**Results for crystals of space group I-4: density and mean nearest-neighbour distance**

The table lists 10 crystals of space group I-4 with their density and mean nearest-neighbour distance. We calculated these values with SevenNet-0, using SevenNet 0.13.0. The mean atomic mass is not a computed result. It follows directly from the chemical formula.

| crystal | density (g/cm³) | mean atomic mass (u) | mean nearest-neighbour distance (Å) |
|---|---|---|---|
| YTaGe2O8 | 6.869 | 45.26 | 1.8578 |
| Hg2GeSe4 | 6.535 | 112.81 | 2.5036 |
| ZrTiSn2O8 | 6.106 | 42.04 | 1.9844 |
| Ga2CdTe4 | 5.391 | 108.89 | 2.7043 |
| LiLaTe2O8 | 5.216 | 44.09 | 1.9627 |
| ZnAgSbO4 | 4.976 | 51.29 | 1.9931 |
| ZnAgAsO4 | 4.752 | 44.60 | 1.8640 |
| ZnAgPO4 | 4.444 | 38.32 | 1.7409 |
| Ga2CdS4 | 3.815 | 54.30 | 2.3450 |
| InPS4 | 2.949 | 45.67 | 2.1366 |

Among these crystals, the mean nearest-neighbour distance is largest for Ga2CdTe4 (2.7043 Å). It is smallest for ZnAgPO4 (1.7409 Å). We observe a positive trend between the mean nearest-neighbour distance and the mean atomic mass. Exceptions may occur.

An exception appears for ZrTiSn2O8 and YTaGe2O8. Their mean nearest-neighbour distances are 1.9844 Å and 1.8578 Å, so the mean nearest-neighbour distance of ZrTiSn2O8 is larger. Their mean atomic masses are 42.04 u and 45.26 u, so the mean atomic mass of ZrTiSn2O8 is lower. Moving one element down its group gives ZnAgPO4 1.7409 Å, ZnAgAsO4 1.8640 Å, ZnAgSbO4 1.9931 Å. The mean nearest-neighbour distance increases steadily.